### Germanium-doped crystals compared by change in volume per atom and substitution energy

Here we look at 9 germanium-doped crystals. For each one, the change in volume per atom and substitution energy were computed with PBEsol, using VASP, and the results are collected in the table.

| crystal | crystal structure | defect | change in volume (%) | substitution energy (eV) |
|---|---|---|---|---|
| Au2Bi | cubic Laves | Ge-doped, cell of 24 atoms | −1.096 | 0.8 |
| Ta2O5 | Cmmm | Ge-doped, +0.8% biaxial strain in the (001) plane, cell of 42 atoms | −0.664 | 6.4 |
| V6GaSi | Pm-3 | Ge-doped, cell of 32 atoms | −0.137 | −0.7 |
| Ga2InAs3 | Imm2 | Ge-doped, cell of 30 atoms | −0.028 | 1.1 |
| Al4GaSb4P | R3m | Ge-doped, cell of 40 atoms | 0.389 | 1.2 |
| Si3Sn | P-3m1 | Ge-doped, cell of 32 atoms | 0.430 | −0.1 |
| Al2B3N5 | Cm | Ge-doped, cell of 30 atoms | 0.496 | 4.4 |
| HfPdSi | Pnma | Ge-doped, cell of 24 atoms | 0.558 | 0.4 |
| Zn2SiSnO6 | P2_1/c | Ge-doped, cell of 40 atoms | 1.419 | 2.9 |

Knowing the substitution energy of a crystal in this table tells you little about its change in volume per atom. A mean substitution energy of 0.6 eV for the 4 crystals that contain silicon stands against 2.8 eV for all the others. Start by finding the ends of the range. Ge-doped Ta2O5 has the highest substitution energy in the table, 6.4 eV, and Ge-doped V6GaSi has the lowest substitution energy, −0.7 eV. We treat the defects as neutral, and their energies are given for atoms exchanged with the pure elements.